The values in the table are not measured but calculated: effective electron mass, effective hole mass and minimum direct gap for 17 crystals of space group P3m1, obtained with PBE in SIESTA 5.4.2. Keep in mind where the structures come from. They were relaxed earlier with PBEsol. Do not count the mean atomic mass among the results. You can work it out from the formula.

| crystal | electron mass (mₑ) | hole mass (mₑ) | mean atomic mass (u) | minimum direct gap (eV) |
|---|---|---|---|---|
| ZrSi2GeO8 | 0.72 | 1.81 | 29 | 4.1 |
| Al4GaBN6 | 0.34 | 0.82 | 23 | 3.7 |
| Sc2GaBN4 | 0.32 | 0.63 | 28 | 2.6 |
| ZrHfGeO6 | 1.10 | 1.00 | 49 | 2.3 |
| MgZn2CdS4 | 0.19 | 0.54 | 49 | 2.1 |
| YAl4BN6 | 1.52 | 0.74 | 24 | 2.1 |
| NaAg2IBr2 | 0.23 | 0.80 | 88 | 1.6 |
| TiSi4C5 | 1.25 | 0.75 | 22 | 1.6 |
| Zn3BeO4 | 0.25 | 0.76 | 34 | 1.5 |
| Cu5AuI6 | 0.18 | 0.54 | 106 | 1.3 |
| MgZn5O6 | 0.20 | 0.68 | 37 | 1.2 |
| TiSiC2 | 0.89 | 1.82 | 25 | 1.2 |
| MgZnHgTe3 | 0.07 | 0.16 | 112 | 0.7 |
| Zn6Te2SeS3 | 0.14 | 0.32 | 69 | 0.6 |
| ZnBeCd4Te4Se2 | 0.09 | 0.24 | 99 | 0.5 |
| Zn5CdTe5S | 0.12 | 0.30 | 92 | 0.5 |
| Cd4HgTe5 | 0.05 | 0.16 | 129 | 0.4 |

The effective electron mass and the mean atomic mass tend to move in opposite directions in this table. A crystal with a larger effective electron mass will most often have a lower mean atomic mass. A few may break the pattern. The trend does not hold for every pair. Compare ZrHfGeO6 with Sc2GaBN4. The effective electron mass of ZrHfGeO6 is 1.10 mₑ, that of Sc2GaBN4 is 0.32 mₑ. But the mean atomic mass of ZrHfGeO6 is higher, at 49 u against 28 u. Split the table in two. The 3 crystals that contain silicon have a mean effective electron mass of 0.95 mₑ. The others have a mean of 0.34 mₑ.